Using VASP and r2SCAN, we determined the change in volume per atom, distance to the site's neighbours and substitution energy of 9 point defects in crystals that contain sulfur. The table summarizes these results.

\begin{tabular}{lrrrrr}
\hline
crystal & crystal structure & defect & change in volume (\%) & mean distance to neighbours (Å) & substitution energy (eV) \\
\hline
RuS2 & Pa-3 & N-doped, cell of 24 atoms & -2.21 & 2.18 & 3.26 \\
MgZn5Te3S3 & P3m1 & P-doped, cell of 36 atoms & 0.01 & 2.33 & 1.94 \\
Zn6SeS5 & P3m1 & P-doped, cell of 48 atoms & 0.04 & 2.32 & 2.56 \\
PtS & P4\_2/mmc & Si-doped, cell of 32 atoms & 0.29 & 2.31 & 1.92 \\
Be3CdSeS3 & P3m1 & As-doped, cell of 32 atoms & 0.38 & 2.20 & 2.49 \\
MgCdS2 & P3m1 & P-doped, cell of 36 atoms & 0.54 & 2.56 & 3.36 \\
InAgS2 & I-42d & Mg-doped, cell of 32 atoms & 0.69 & 2.48 & -1.54 \\
KLaSiS4 & P2\_1/m & Ba-doped, cell of 28 atoms & 1.21 & 3.16 & 2.38 \\
Mg3TeSeS & Imm2 & Cl-doped, cell of 30 atoms & 1.71 & 2.69 & 1.72 \\
\hline
\end{tabular}

The distance to the site's neighbours ranged from 2.18 Å for N-doped RuS2 to 3.16 Å for Ba-doped KLaSiS4. The change in volume per atom tended to rise with the distance to the site's neighbours. Against this tendency, the distance to the site's neighbours of P-doped MgZn5Te3S3 (2.33 Å) exceeded that of As-doped Be3CdSeS3 (2.20 Å), while the change in volume per atom of P-doped MgZn5Te3S3, at 0.01 %, was smaller than that of As-doped Be3CdSeS3, at 0.38 %.

The defects considered carried no charge, and their energies were given relative to the pure elements with which atoms were exchanged.